The density of states near the Fermi level and substitution energy listed here for 8 point defects in crystals that contain boron are calculated values. We obtained them with r2SCAN+rVV10 in the unnamed plane-wave code.

| crystal | crystal structure | defect | DOS within 0.4 eV of the Fermi level (states/eV per atom) | substitution energy (eV) |
|---|---|---|---|---|
| Ni2B | I4/mcm | N-doped, cell of 24 atoms | 0.624 | 2.9 |
| WB2 | P6_3/mmc | V-doped, cell of 48 atoms | 0.254 | -1.4 |
| Co2B | I4/mcm | P-doped, cell of 24 atoms | 0.704 | 0.3 |
| YB4 | P4/mbm | Zr-doped, cell of 40 atoms | 0.112 | 1.1 |
| MgB2 | P6/mmm | C-doped, cell of 72 atoms | 0.205 | 0.1 |
| AlBP2 | C2/m | Ge-doped, cell of 48 atoms | 0.073 | 0.9 |
| VB2 | P6/mmm | Ti-doped, cell of 24 atoms | 0.364 | -1.0 |
| ThNi2B2C | I4/mmm | Cu-doped, cell of 30 atoms | 0.481 | 0.7 |

We see no clear connection between the substitution energy and the density of states near the Fermi level of these crystals. The substitution energy ranges from -1.4 eV for V-doped WB2 to 2.9 eV for N-doped Ni2B.

Only neutral defects are included, and the energies assume atoms are exchanged with the pure elements.